Maximum zone-centre phonon frequency without LO shift, transverse speed of sound and Young's modulus of crystals of space group Immm

This table contains calculated values of the maximum zone-centre phonon frequency without LO shift, transverse speed of sound and Young's modulus for 7 crystals of space group Immm. The calculations were made with PET-OMAD-S in UPET.

| crystal | max. phonon at Γ, no LO shift (cm⁻¹) | transverse speed of sound (km/s) | Young's modulus (GPa) |
|---|---|---|---|
| MgAg2 | 231 | 1.8 | 68.7 |
| GaIn3Te3Se | 139 | 1.7 | 50.8 |
| Ti4NbN5 | 601 | 4.9 | 381.4 |
| Hf2TaC3 | 646 | 3.6 | 422.9 |
| YGa2N3 | 565 | 3.5 | 213.8 |
| Ta2VC3 | 715 | 3.7 | 412.6 |
| Ta6VC7 | 723 | 3.4 | 410.0 |

Crystals with a higher Young's modulus tend to have a higher transverse speed of sound as well. An exception is Hf2TaC3: its Young's modulus is higher than that of Ti4NbN5 (422.9 GPa against 381.4 GPa), yet its transverse speed of sound is lower (3.6 km/s against 4.9 km/s).